Each row of the table is one of 9 crystals that contain lithium, and the columns give the density and volume per atom. These values were obtained by calculation with PET-OMat-S in UPET.

| crystal | structure | density (g/cm³) | volume per atom (Å³) |
|---|---|---|---|
| LiAlW2O8 | P2 | 6.86 | 10.691 |
| LiLaIn6 | P4/mmm | 6.75 | 25.653 |
| Li2TaOsO6 | R3 | 7.54 | 10.598 |
| Li2AgGe | Heusler | 5.27 | 15.314 |
| LiSc | C2/m | 2.01 | 21.423 |
| LiCuH2 | I-42d | 3.53 | 8.524 |
| Li2AlFeO4 | Pmn2_1 | 3.08 | 10.819 |
| Li3TiAl2O6 | C2/m | 3.45 | 8.778 |
| LiCd2Ru | Heusler | 8.07 | 17.130 |

Scanning the density column, you will find the largest value for LiCd2Ru, at 8.07 g/cm³, and the smallest for LiSc, at 2.01 g/cm³. Knowing the volume per atom of a crystal in this table tells you little about its density.

The density of a crystal follows from two numbers: the mean atomic mass and the volume per atom. Dividing the first, in u, by the second, in Å³, and multiplying by 1.6605 gives g/cm³. Even with nearly equal volume per atom, at 10.691 Å³ for LiAlW2O8 and 10.819 Å³ for Li2AlFeO4, the two crystals differ clearly in density, which is 6.86 g/cm³ and 3.08 g/cm³.